Results for crystals that contain molybdenum: density of states near the Fermi level and Fermi velocity

The table lists the density of states near the Fermi level and Fermi velocity of 10 crystals that contain molybdenum, calculated with PBEsol in SIESTA 5.4.2.

| crystal | structure | DOS within 0.2 eV of the Fermi level (states/eV per atom) | mean Fermi velocity (×10⁵ m/s) |
|---|---|---|---|
| Ti2Mo | P-3m1 | 1.26 | 2.79 |
| TiMo2 | I4/mmm | 0.75 | 5.06 |
| NbMo | CsCl type | 0.56 | 8.69 |
| TaWMo2 | Heusler | 0.46 | 7.42 |
| AlWMo | I4mm | 0.77 | 3.51 |
| ZrMoC2 | P4/mmm | 0.41 | 6.38 |
| TiMo | Cmmm | 1.17 | 4.56 |
| Pd3Mo | I4/mmm | 0.76 | 3.76 |
| TaMoC2 | P-6m2 | 0.50 | 3.70 |
| Ti2CoMo | P4/mmm | 0.98 | 2.77 |

- The Fermi velocity and the density of states near the Fermi level mostly move in opposite directions: crystals with a higher Fermi velocity usually show a lower density of states near the Fermi level.
- The tendency does not hold for TiMo2 and TaMoC2. Although TiMo2 has a higher Fermi velocity (5.06 ×10⁵ m/s, compared with 3.70 ×10⁵ m/s), its density of states near the Fermi level is higher: 0.75 states/eV per atom against 0.50 states/eV per atom.
- The tendency also fails for NbMo and ZrMoC2. Of the two, NbMo has the higher Fermi velocity, at 8.69 ×10⁵ m/s against 6.38 ×10⁵ m/s, while its density of states near the Fermi level (0.56 states/eV per atom) is higher than that of ZrMoC2 (0.41 states/eV per atom).
- Averaged over the 4 crystals that contain titanium, the density of states near the Fermi level is 1.04 states/eV per atom. Over the remaining crystals it is 0.58 states/eV per atom.
- With 1.26 states/eV per atom, Ti2Mo has the highest density of states near the Fermi level of all, while the density of states near the Fermi level of ZrMoC2, 0.41 states/eV per atom, is the lowest in the table.